Calculated effective electron masses for 14 crystals of space group I-4m2 follow. Method: vdW-DF-C09, program: SIESTA. Unlike the other columns, mean atomic mass is fixed by the formula.

```
crystal	mean atomic mass (u)	electron mass (mₑ)
NbInSi2O8	33	1.55
Mg4CdS5	37	0.25
Zn3TeSe2	80	0.08
Al2CuAsSe2	58	0.14
VInSi2O8	29	1.95
Cd3TeSe2	104	0.05
Lu2VAsS8	61	0.44
Zn2HgTe3	119	0.04
Si4SnC5	29	0.29
TiSi4C5	22	1.43
GeSnO4	43	0.21
Mg3TeSe2	60	0.19
InSi2SbO8	35	0.26
AlIn2AsP2	66	0.08
```

In most pairs of crystals, the one with the larger effective electron mass has the lower mean atomic mass. An exception: Lu2VAsS8 has a larger effective electron mass than Mg4CdS5 (0.44 mₑ, 0.25 mₑ), while its mean atomic mass of 61 u is higher than the 37 u of Mg4CdS5. Averaged over the 5 crystals that contain silicon, effective electron mass is 1.10 mₑ. Over the remaining crystals it is 0.16 mₑ. Of all entries, VInSi2O8 shows the largest effective electron mass (1.95 mₑ) and Zn2HgTe3 the smallest (0.04 mₑ).